Computed Fermi velocity and lattice parameter a of crystals of space group F-43m

Calculations with r2SCAN in GPAW 26.7.0 gave Fermi velocity and lattice parameter a for 11 crystals of space group F-43m. The table collects the results.

```
crystal   mean Fermi velocity (×10⁵ m/s)  a (Å)
Fe2CoGe                              3.7   5.71
LiCd2Ge                             10.0   6.77
Cu2AgSb                              6.4   6.44
Li2AlAg                             10.5   6.28
LiZnAuSn                            11.3   6.55
Li2CuPb                             10.3   6.40
Na2AuSn                              7.7   6.99
Mg2CuGe                              9.4   6.49
Li2AlRh                              8.3   5.98
LaYMgOs                              4.7   7.25
Li2InPt                              9.2   6.34
```

Sorting the table by the lattice parameter a does not bring the Fermi velocities into any clear order. The Fermi velocity is highest for LiZnAuSn (11.3 ×10⁵ m/s). It is lowest for Fe2CoGe (3.7 ×10⁵ m/s). In the table, 6 crystals contain lithium. Their mean Fermi velocity is 9.9 ×10⁵ m/s, against 6.4 ×10⁵ m/s for the rest.